# Crystals that contain nickel and their calculated shear modulus, mean nearest-neighbour distance, density and bulk modulus

For 6 crystals that contain nickel, the shear modulus, mean nearest-neighbour distance, density and bulk modulus given here were obtained from LDA calculations carried out with CP2K 2026.2.

| crystal | structure | shear modulus (GPa) | mean nearest-neighbour distance (Å) | density (g/cm³) | bulk modulus (GPa) |
|---|---|---|---|---|---|
| ZnNi2Ge | Heusler | 38.5 | 2.45 | 9.3 | 192 |
| NiTe2 | Pa-3 | 41.2 | 2.60 | 8.3 | 97 |
| Ni3Sn2Bi2 | Cm | 42.4 | 2.59 | 10.7 | 110 |
| CoNiGe4 | R-3m | 46.4 | 2.39 | 7.9 | 134 |
| NiO | R-3m | 75.6 | 2.03 | 7.4 | 253 |
| Al2GaNi2 | P3m1 | 93.0 | 2.38 | 6.2 | 157 |

The mean nearest-neighbour distance is largest for NiTe2, at 2.60 Å, and smallest for NiO, at 2.03 Å. There is a general tendency for the bulk modulus to be lower in crystals whose mean nearest-neighbour distance is larger. ZnNi2Ge and CoNiGe4 go against this: ZnNi2Ge has the larger mean nearest-neighbour distance of the two (2.45 Å against 2.39 Å), yet its bulk modulus is higher (192 GPa against 134 GPa).